The table lists the lattice parameters a of 7 crystals with the zinc-blende structure, calculated with revPBE+D4 in VASP 6.6.1. No calculation is needed for the mean atomic mass, which the formula fixes.

\begin{tabular}{lrr}
\hline
crystal & a (Å) & mean atomic mass (u) \\
\hline
BN & 3.5952 & 12.41 \\
AlN & 4.3453 & 20.49 \\
GaN & 4.4752 & 41.87 \\
ZnS & 5.3607 & 48.72 \\
RhH & 4.0742 & 51.96 \\
InAs & 6.1061 & 94.87 \\
CuI & 5.9593 & 95.22 \\
\hline
\end{tabular}

Crystals with a larger lattice parameter a tend to have a higher mean atomic mass as well. Despite a lattice parameter a of 4.4752 Å, larger than the 4.0742 Å of RhH, GaN has a mean atomic mass of 41.87 u, which is lower than the 51.96 u of RhH. In the series BN 3.5952 Å, AlN 4.3453 Å, GaN 4.4752 Å, each step down the group brings a rise in lattice parameter a. Mean lattice parameter a: 4.1386 Å for the 3 crystals that contain nitrogen, 5.3751 Å for the others. Of all entries, InAs has the largest lattice parameter a, at 6.1061 Å, and BN the smallest, at 3.5952 Å.